Effective hole mass and minimum direct gap computed for crystals of space group Cm

Calculations with mBJ in VASP give the effective hole mass and minimum direct gap of the 13 crystals of space group Cm shown in the table. The crystal structures were relaxed beforehand with r2SCAN. The mean atomic mass is not a result of the calculations. It follows directly from the chemical formula.

```
crystal	hole mass (mₑ)	mean atomic mass (u)	minimum direct gap (eV)
Cd4Te3Se	0.38	113.9	1.6
MgPb4Se2S3	0.28	110.7	1.7
Cd4TeSe3	0.45	101.8	1.6
Ga3In4Sb4As3	0.09	98.6	0.4
Zn5Te4Se	0.35	91.6	2.3
Y2In3BN6	1.24	51.4	1.7
Si7Ge4Sn	0.20	50.5	0.9
Al4Ga2AsP5	0.39	39.8	2.3
GaAlP2	0.42	39.7	2.5
Sc5InN6	0.57	35.3	2.8
NbVO5	2.58	32.0	2.7
Al3GaO6	4.21	24.7	5.9
B6AsP5	0.32	24.6	2.1
```

The minimum direct gap is largest for Al3GaO6 and smallest for Ga3In4Sb4As3, at 5.9 eV and 0.4 eV respectively. The minimum direct gap and the effective hole mass tend to rise together: where the minimum direct gap is larger, the effective hole mass is usually larger too.

The trend does not hold for every pair. Zn5Te4Se has the larger minimum direct gap (2.3 eV against 1.6 eV), yet its effective hole mass is smaller than that of Cd4TeSe3 (0.35 mₑ against 0.45 mₑ). Averaged over the 3 crystals that contain aluminium, the minimum direct gap is 3.6 eV, compared with 1.8 eV for the remaining crystals.